Using SevenNet-0+D3(BJ) in SevenNet 0.13.0, we calculated the Debye temperature, Poisson's ratio and formation energy of 16 crystals of three elements, and the results are collected in the table below.

```
crystal   structure  elastic Debye temperature (K)  Poisson's ratio  formation energy (eV/atom)
HgCdTe2          Cm                            113            0.406                     -0.2308
CdSe3C         R-3c                            155            0.410                      0.1853
RbBF4          Cmcm                            161            0.376                     -3.0087
ZnIn2Se4       Aem2                            185            0.312                     -0.5765
AlGaSe3          Cm                            232            0.349                     -0.6480
BSbO4           I-4                            316            0.248                     -1.6779
Al5As4P         R3m                            372            0.310                     -0.4617
Al2SnO4        Ama2                            389            0.274                     -2.5583
TaGaO4         C2/m                            422            0.346                     -2.4888
MgNb2O6        P2/c                            452            0.282                     -2.6196
Li3Cl2F      I4/mmm                            453            0.210                     -2.2574
Ga2InN3        Immm                            518            0.309                     -0.0784
GaAlN2         P3m1                            687            0.281                     -1.0833
Sc3AlO6          R3                            700            0.303                     -3.4976
Si6SnC7         R3m                            764            0.270                     -0.0870
Si3SnO8          P2                            792            0.270                     -2.3972
```

On the whole, crystals with a higher Debye temperature have a lower Poisson's ratio, though the rule is not strict. The comparison of Ga2InN3 with BSbO4 goes against the trend. With 518 K to 316 K, Ga2InN3 has the higher Debye temperature, but with 0.309 to 0.248, its Poisson's ratio is the higher of the two. Of all the crystals here, Si3SnO8 has the highest Debye temperature, at 792 K, and HgCdTe2 the lowest Debye temperature, at 113 K. If the table is split in two, the 3 crystals that contain tin average 648 K in Debye temperature, while the remaining ones average 367 K.